Tabulated electron affinity and band gap for films that contain indium

Calculated values of the electron affinity and band gap are given below for 7 films that contain indium. They were obtained with WC, using Quantum ESPRESSO. The structures used here had previously been relaxed with PBE.

```
crystal         crystal structure                    film  electron affinity (eV)  band gap (eV)
InN(10-10)               wurtzite                  12.4 Å                     5.0          0.208
InSb(10-10)              wurtzite                  16.2 Å                     4.3          0.244
In2AsP(100)                Pmn2_1                   6.4 Å                     4.5          0.575
GaInSb2(11-20)                R3m                   9.1 Å                     4.0          0.595
NaInO2(10-10)                R-3m                   5.7 Å                     5.1          0.699
InP(110)              zinc blende                  12.6 Å                     4.3          0.916
In2Rh4S9(0001)                  –  8 Å, In at the surface                     4.4          0.970
```

Within this set of crystals, the band gap shows no evident dependence on the electron affinity. Among the crystals listed, In2Rh4S9(0001) has the largest band gap, at 0.970 eV, whereas the smallest band gap, 0.208 eV, belongs to InN(10-10).